## On the minimum direct gap, elastic constant C33 and c-axis lattice thermal conductivity at 300 K of crystals that contain boron

Calculated values of the minimum direct gap, elastic constant C33 and c-axis lattice thermal conductivity at 300 K are given below for 7 crystals that contain boron. They were obtained with PBEsol, using VASP 6.6.1.

```
crystal          minimum direct gap (eV)  C33 (GPa)  c-axis lattice thermal conductivity at 300 K (W/(m K))
AlB2N3 (I-4m2)                      3.43        607                                                   133.8
AlB2Sb3 (I-4m2)                     0.18        146                                                    26.4
BPS4 (I-4)                          2.29         68                                                    19.1
AlGaB2N4 (R3m)                      3.56        672                                                    18.6
InBO3 (R-3c)                        3.27        185                                                    15.7
LiSnBO4 (I-4)                       3.09        102                                                     7.7
ScBS3 (R-3c)                        1.80         85                                                     3.6
```

The largest minimum direct gap in the table is found for AlGaB2N4 (3.56 eV), and the smallest minimum direct gap for AlB2Sb3 (0.18 eV). As a rule, though not without exceptions, the crystals with the larger minimum direct gaps are also those with the higher elastic constants C33. Comparison of BPS4 with AlB2Sb3 shows a departure from this pattern. The minimum direct gap of BPS4 is larger (2.29 eV compared with 0.18 eV), whereas its elastic constant C33 is lower (68 GPa compared with 146 GPa).